### Table of ionisation energy, band gap and mean nearest-neighbour distance: films with (001) faces that contain oxygen

For each of 9 films with (001) faces that contain oxygen, the table lists the ionisation energy, band gap and mean nearest-neighbour distance. These are computed values, obtained with PBE as implemented in the unnamed code.

```
crystal         crystal structure    film  ionisation energy (eV)  band gap (eV)  mean nearest-neighbour distance (Å)
Ba2MnO3(001)                 C2/c   6.3 Å                   2.090          0.346                                 2.16
YTaO4(001)                   P2_1  16.1 Å                   3.563          2.450                                 2.03
In2WO6(001)              P4_2/mnm   9.6 Å                   4.944          1.416                                 1.97
PbSeO3(001)                P2_1/m  19.2 Å                   5.744          3.082                                 1.88
ScAl2InO6(001)             P2_1/c   5.1 Å                   6.483          2.200                                 1.86
GeO2(001)                  rutile   7.3 Å                   7.052          0.486                                 1.85
WPbO4(001)                 I4_1/a  12.3 Å                   7.323          3.352                                 1.92
SiO2(001)                P4_2/mnm   5.4 Å                   7.839          4.123                                 1.69
CO2(001)                 P4_12_12  16.9 Å                   9.162          5.619                                 1.35
```

In most cases, the crystals with a larger mean nearest-neighbour distance are those with a lower ionisation energy. Compare WPbO4(001) with ScAl2InO6(001). The mean nearest-neighbour distance of WPbO4(001) is larger (1.92 Å against 1.86 Å), while its ionisation energy is higher (7.323 eV against 6.483 eV), contrary to the tendency.